### Crystals that contain silicon: calculated mean nearest-neighbour distance and density

Calculations with PBE in GPAW supplied the mean nearest-neighbour distance and density shown here for 9 crystals that contain silicon. Mean atomic mass is not a calculated result but follows from the chemical formula. Whether every one of these crystals can be made is not shown by calculations like these, and some exist only on paper.

```
crystal      structure  mean atomic mass (u)  mean nearest-neighbour distance (Å)  density (g/cm³)
Hf3Ta5Si8           Pm                   104                                2.533            10.74
PdPtSiGe            Pm                   101                                2.486            10.43
Ti3Pt3SiGe2       P3m1                   100                                2.562             9.44
Ga2SiTe           P3m1                    74                                2.520             4.56
Si6Ge5Sn2C3         C2                    50                                2.151             4.48
CdSiN2             R3m                    42                                1.847             5.60
Si14GeSn         P-42m                    37                                2.395             2.82
Si2Sn2SO7           Cm                    36                                1.752             4.50
Ca2Si3C            R32                    29                                2.310             2.71
```

Among all entries, Hf3Ta5Si8 shows the highest density (10.74 g/cm³) and Ca2Si3C the lowest (2.71 g/cm³). Crystals with a higher mean atomic mass mostly have a higher density as well, though not without exceptions.

Consider Ga2SiTe and CdSiN2. Although the mean atomic mass of Ga2SiTe is higher (74 u against 42 u), its density is lower: 4.56 g/cm³ against 5.60 g/cm³. Ga2SiTe is the less dense of the two even though its atoms are heavier. They take up more room: 26.848 Å³ per atom against 12.490 Å³ for CdSiN2. Density is mean atomic mass over volume per atom, so the larger volume outweighs the extra mass. Splitting the table, the 3 crystals that contain tin average 3.93 g/cm³ in density, while the others average 7.25 g/cm³.